**Refractive index at 589 nm, median optical transition energy, extinction coefficient at 589 nm and onset of strong absorption of crystals that contain selenium**

Here you find 6 crystals that contain selenium, each with its refractive index at 589 nm, median optical transition energy, extinction coefficient at 589 nm and onset of strong absorption. These numbers come from r2SCAN (shifted to the B3LYP gap) calculations run in VASP 6.6.1.

| crystal | refractive index at 589 nm | median optical transition energy (eV) | extinction coefficient at 589 nm | onset of absorption above 10 per μm (eV) |
|---|---|---|---|---|
| In4Cu4SeS7 (Imm2) | 2.71 | 6.2 | 0.314 | 2.67 |
| CuBSeS (P-4) | 2.78 | 7.1 | 0.000 | 4.15 |
| CuBSeS (I2_12_12_1) | 2.79 | 7.1 | 0.000 | 4.10 |
| CuBSe2 (I-42d) | 2.88 | 6.5 | 0.000 | 3.88 |
| In4Cu4Se5S3 (Imm2) | 2.91 | 5.6 | 0.341 | 2.35 |
| In4Cu4Se7S (Imm2) | 2.98 | 5.4 | 0.406 | 2.23 |

- In most cases, the crystal with the higher onset of strong absorption has the lower refractive index at 589 nm.
- CuBSeS (I2_12_12_1) and In4Cu4SeS7 go against this tendency. With an onset of strong absorption of 4.10 eV, CuBSeS (I2_12_12_1) is above In4Cu4SeS7 (2.67 eV), while the refractive index at 589 nm of CuBSeS (I2_12_12_1), 2.79, is higher than that of In4Cu4SeS7, 2.71.
- The refractive index at 589 nm is highest for In4Cu4Se7S (2.98) and lowest for In4Cu4SeS7 (2.71).